# Calculated values of distance to the site's neighbours and change in volume per atom across point defects in crystals that contain carbon

The table that follows reports the distance to the site's neighbours and change in volume per atom of 11 point defects in crystals that contain carbon, each calculated with PET-OMAD-S in UPET.

```
crystal    crystal structure                                            defect  mean distance to neighbours (Å)  change in volume (%)
TaSiC2                  P3m1   25% N, +4.5% biaxial strain in the (0001) plane                             2.02                -0.317
V3CN2                  P-3m1                         O-doped, cell of 24 atoms                             2.18                 0.204
TaNbC                     Cm                                           11.1% P                             2.34                 3.254
Nb2AsC              P6_3/mmc                                           12.5% B                             2.25                 0.411
Si5Ge5SnC                 Pm                        Al-doped, cell of 24 atoms                             2.38                 0.561
Hf2CN                   R-3m  25% Zr, −0.5% biaxial strain in the (0001) plane                             2.32                 0.634
Si3C                   P-4m2  8.33% P, +1.2% biaxial strain in the (001) plane                             2.28                -1.451
Ti4CN3                  Cmmm                                           16.7% F                             2.25                 2.192
Ta4AlC3             P6_3/mmc                                            25% Hg                             3.05                 0.819
SiC                      R3m                                          4.76% Al                             1.98                 0.775
Si3GeC4                 P3m1                        As-doped, cell of 32 atoms                             2.20                 4.817
```

No clear connection between the distance to the site's neighbours and the change in volume per atom emerges from these values. The distance to the site's neighbours of TaNbC with 11.1% P (2.34 Å) is close to that of Hf2CN with 25% Zr (2.32 Å), whereas their change in volume per atom is clearly different (3.254 % and 0.634 %).